Table of density, volume per atom and band gap for crystals of space group Cm

In this exercise we look at 9 crystals of space group Cm. Their density, volume per atom and band gap were calculated with HSE06, using the unnamed plane-wave code, and are listed in the table.

\begin{tabular}{lrrr}
\hline
crystal & density (g/cm³) & volume per atom (Å³) & band gap (eV) \\
\hline
Al4CoPd4 & 7.85 & 13.9 & 0.00 \\
Zr3SnO8 & 4.95 & 14.5 & 5.54 \\
HfNbC & 10.45 & 15.0 & 0.00 \\
La3YO6 & 6.39 & 15.6 & 5.38 \\
MgCdS2 & 3.47 & 24.0 & 3.12 \\
MgCd5S6 & 4.31 & 25.0 & 2.43 \\
MgCdSe2 & 4.43 & 27.6 & 2.46 \\
Mg2TeS & 3.12 & 27.7 & 2.80 \\
MgCdTe2 & 4.71 & 34.5 & 2.33 \\
\hline
\end{tabular}

At the top of the range of volume per atom is MgCdTe2 with 34.5 Å³. At the bottom is Al4CoPd4 with 13.9 Å³. On the whole, the volume per atom is smaller where the density is higher. The tendency does not hold for MgCdTe2 and MgCdS2: MgCdTe2 has the higher density, 4.71 g/cm³ against 3.47 g/cm³, but a larger volume per atom, 34.5 Å³ against 24.0 Å³. The mean atomic mass of MgCdTe2 is 97.98 u, compared with 50.21 u for MgCdS2. That is why MgCdTe2 ends up denser even with its larger volume per atom, because density is simply mean atomic mass divided by volume per atom. For the 5 crystals that contain magnesium, the volume per atom averages 27.8 Å³. The other crystals average 14.8 Å³.